# Results for crystals of space group P6/mmm: minimum optical phonon frequency, volume per atom, bulk modulus and formation energy

We ran PBEsol calculations in GPAW for 15 crystals of space group P6/mmm. The table gives the resulting minimum optical phonon frequency, volume per atom, bulk modulus and formation energy for each of them.

```json
[
  {"crystal": "HfB2", "min. optical phonon at Γ (cm⁻¹)": 450.96, "volume per atom (Å³)": 9.79, "bulk modulus (GPa)": 265, "formation energy (eV/atom)": -1.0773},
  {"crystal": "NbB2", "min. optical phonon at Γ (cm⁻¹)": 436.23, "volume per atom (Å³)": 9.06, "bulk modulus (GPa)": 303, "formation energy (eV/atom)": -0.7994},
  {"crystal": "TaB2", "min. optical phonon at Γ (cm⁻¹)": 413.88, "volume per atom (Å³)": 9.05, "bulk modulus (GPa)": 319, "formation energy (eV/atom)": -0.7108},
  {"crystal": "YB2", "min. optical phonon at Γ (cm⁻¹)": 357.97, "volume per atom (Å³)": 11.80, "bulk modulus (GPa)": 174, "formation energy (eV/atom)": -0.6360},
  {"crystal": "MoB2", "min. optical phonon at Γ (cm⁻¹)": 301.18, "volume per atom (Å³)": 8.62, "bulk modulus (GPa)": 320, "formation energy (eV/atom)": -0.3463},
  {"crystal": "AlB2", "min. optical phonon at Γ (cm⁻¹)": 300.22, "volume per atom (Å³)": 8.49, "bulk modulus (GPa)": 192, "formation energy (eV/atom)": -0.0653},
  {"crystal": "NbMoB4", "min. optical phonon at Γ (cm⁻¹)": 105.33, "volume per atom (Å³)": 8.84, "bulk modulus (GPa)": 312, "formation energy (eV/atom)": -0.5700},
  {"crystal": "NaZn2", "min. optical phonon at Γ (cm⁻¹)": 71.94, "volume per atom (Å³)": 17.92, "bulk modulus (GPa)": 38, "formation energy (eV/atom)": 0.0969},
  {"crystal": "SrGa2", "min. optical phonon at Γ (cm⁻¹)": 70.78, "volume per atom (Å³)": 25.32, "bulk modulus (GPa)": 46, "formation energy (eV/atom)": -0.5032},
  {"crystal": "LiGa2", "min. optical phonon at Γ (cm⁻¹)": 54.43, "volume per atom (Å³)": 16.67, "bulk modulus (GPa)": 50, "formation energy (eV/atom)": -0.2294},
  {"crystal": "LaGa2", "min. optical phonon at Γ (cm⁻¹)": 49.80, "volume per atom (Å³)": 23.28, "bulk modulus (GPa)": 73, "formation energy (eV/atom)": -0.7104},
  {"crystal": "LiZn2", "min. optical phonon at Γ (cm⁻¹)": -35.26, "volume per atom (Å³)": 14.36, "bulk modulus (GPa)": 58, "formation energy (eV/atom)": -0.1487},
  {"crystal": "Na2Tl", "min. optical phonon at Γ (cm⁻¹)": -43.27, "volume per atom (Å³)": 27.41, "bulk modulus (GPa)": 17, "formation energy (eV/atom)": -0.0738},
  {"crystal": "BaSi2", "min. optical phonon at Γ (cm⁻¹)": -73.68, "volume per atom (Å³)": 24.34, "bulk modulus (GPa)": 56, "formation energy (eV/atom)": -0.3993},
  {"crystal": "Li2Ag", "min. optical phonon at Γ (cm⁻¹)": -87.11, "volume per atom (Å³)": 15.77, "bulk modulus (GPa)": 38, "formation energy (eV/atom)": -0.1498}
]
```

Crystals with a higher bulk modulus mostly have a smaller volume per atom. BaSi2 and Li2Ag go against this tendency. With a bulk modulus of 56 GPa, BaSi2 is above Li2Ag (38 GPa), while the volume per atom of BaSi2, 24.34 Å³, is larger than that of Li2Ag, 15.77 Å³. Splitting the table helps here: the 7 crystals that contain boron have an average bulk modulus of 269 GPa, the other crystals one of 47 GPa. Of all crystals here, Na2Tl comes out with the lowest bulk modulus, 17 GPa. At the other end is MoB2, with 320 GPa. In this table, imaginary phonon frequencies are listed as negative values. If you see one, the structure is not stable in the form it was computed in.